**Summary of work function and density of states near the Fermi level across films with (010) faces**

You'll find 7 films with (010) faces listed below together with their work function and density of states near the Fermi level, each calculated with BLYP using SIESTA 5.4.2. The structures had already been relaxed with PBE before any of these calculations.

```
crystal          crystal structure    film  work function (eV)  DOS within 0.2 eV of the Fermi level (states/eV per atom)
Zr3Ru2WSi3(010)               Amm2  17.8 Å                3.22                                                      0.543
ZrHfSi2(010)                Pmc2_1  15.9 Å                3.19                                                      0.576
Nb2CS(010)                    Imm2   7.9 Å                3.76                                                      0.693
Mo2C(010)                     Pbcn   6.1 Å                3.54                                                      0.809
NbW(010)                      Cmmm   9.1 Å                3.73                                                      0.909
TiVSi4(010)                   Amm2   3.5 Å                3.98                                                      1.202
PtRu2(010)                    Immm   7.6 Å                4.51                                                      1.480
```

There is a general tendency for the work function to be larger where the density of states near the Fermi level is higher. The trend breaks down for ZrHfSi2(010) and Zr3Ru2WSi3(010). Although ZrHfSi2(010) has the higher density of states near the Fermi level of the two (0.576 states/eV per atom and 0.543 states/eV per atom), its work function is smaller than that of Zr3Ru2WSi3(010) (3.19 eV and 3.22 eV).